Exercise: comparing work function and density of states near the Fermi level across films that contain magnesium

We start from a table of 8 films that contain magnesium. For each one it gives the work function and density of states near the Fermi level, as calculated with PBE in SIESTA. These calculations start from structures that had already been relaxed with PBEsol.

```
crystal             crystal structure                     film  work function (eV)  DOS within 0.2 eV of the Fermi level (states/eV per atom)
MgSc2Cu3Si3(10-10)                  –  11 Å, Mg at the surface               3.634                                                       0.45
Ca2MgCdSi2(11-20)                   –   9 Å, Cd at the surface               3.572                                                       0.59
Mg4GaBi(11-20)                   R-3m                    7.0 Å               3.490                                                       0.49
MgAl(001)                        P2/m                   15.1 Å               3.425                                                       0.38
Mg3Ru2(001)                    P4_132                    6.9 Å               3.353                                                       0.50
CaMgSi(11-20)                       –   9 Å, Mg at the surface               3.251                                                       0.60
LiMg2(10-10)                    P-3m1                   10.9 Å               2.958                                                       0.47
MgHg2(001)                       C2/m                    6.8 Å               2.796                                                       0.37
```

In this set, no crystal has a work function above that of MgSc2Cu3Si3(10-10) (3.634 eV), and none has one below that of MgHg2(001) (2.796 eV). Knowing the density of states near the Fermi level of a crystal here tells us little about its work function. Averaged over the 3 crystals that contain silicon, the work function is 3.486 eV, against 3.204 eV for the remaining crystals.